# Calculation of density of states near the Fermi level and formation energy for crystals of space group Pmn2_1

The table lists the density of states near the Fermi level and formation energy of 11 crystals of space group Pmn2_1, as calculated with PBE in Quantum ESPRESSO 7.5. The mean atomic mass is included for reference and follows from the formula rather than from the calculations.

```
crystal   DOS within 0.2 eV of the Fermi level (states/eV per atom)  mean atomic mass (u)  formation energy (eV/atom)
NiAuB                                                          0.19                 88.82                        0.17
NiPdB                                                          0.34                 58.64                       -0.15
Ru2SbP                                                         0.55                 88.72                       -0.25
Pt2GePb                                                        0.38                167.50                       -0.30
AlNiPdBi                                                       0.51                100.27                       -0.31
Co2SiGe                                                        0.53                 54.65                       -0.35
VWC                                                            0.54                 82.26                       -0.36
NiIrSi2                                                        0.19                 76.77                       -0.61
PdIrSi2                                                        0.19                 88.70                       -0.63
PtIrSi2                                                        0.13                110.87                       -0.73
ZrHfN                                                          0.46                 94.57                       -1.25
```

For Ru2SbP a density of states near the Fermi level of 0.55 states/eV per atom was obtained, the highest in the set, and for PtIrSi2 one of 0.13 states/eV per atom, the lowest. The density of states near the Fermi level does not follow the formation energy in any clear way here. Averaged over the 3 crystals that contain iridium, the density of states near the Fermi level is 0.17 states/eV per atom, while the remaining crystals average 0.44 states/eV per atom.